In the following table I have gathered the density, volume per atom and formation energy of 12 crystals that contain phosphorus, which were obtained from PBEsol calculations carried out in VASP. Unlike the other columns, the mean atomic mass was not calculated but taken from the formula of each crystal.

| crystal | structure | density (g/cm³) | volume per atom (Å³) | mean atomic mass (u) | formation energy (eV/atom) |
|---|---|---|---|---|---|
| Nb6AlP | Pm-3 | 7.840 | 16.29 | 77 | −0.35 |
| Ta6AsP5 | P-62m | 11.621 | 15.66 | 110 | −0.86 |
| Al2AsP | Pmc2_1 | 3.066 | 21.65 | 40 | −0.50 |
| Al4GaAs4P | I-4 | 3.775 | 22.36 | 51 | −0.43 |
| Al5GaP4N2 | Cm | 2.975 | 16.58 | 30 | −0.60 |
| Cs4P3Cl3 | Cm | 3.148 | 38.55 | 73 | −1.08 |
| In4AsP2N | R3m | 5.405 | 23.43 | 76 | −0.02 |
| Al4In3As4P3 | R3m | 4.182 | 23.97 | 60 | −0.33 |
| Ga3InB2P6 | P3m1 | 4.114 | 17.87 | 44 | −0.09 |
| Mg6P3Br2Cl | R32 | 2.543 | 23.61 | 36 | −0.83 |
| Ga7SbAs5P | R3m | 5.210 | 23.11 | 73 | −0.27 |
| In5SbAs3P | R3m | 5.468 | 28.90 | 95 | −0.15 |

The two ends of the range of density are Ta6AsP5, with the highest density of 11.621 g/cm³, and Mg6P3Br2Cl, with the lowest density of 2.543 g/cm³. The density and the mean atomic mass appear to be linked, since a higher density generally comes with a higher mean atomic mass in this set. An example that breaks the trend is Ga3InB2P6, whose density of 4.114 g/cm³ is higher than the 3.148 g/cm³ of Cs4P3Cl3, but whose mean atomic mass of 44 u is lower than the 73 u of Cs4P3Cl3. Density is the mean atomic mass divided by the volume per atom, so heavier atoms can be offset by a larger volume. This is what happens for Cs4P3Cl3: its volume per atom is 38.55 Å³, compared with 17.87 Å³ for Ga3InB2P6, which makes it the less dense of the two even though its atoms are heavier.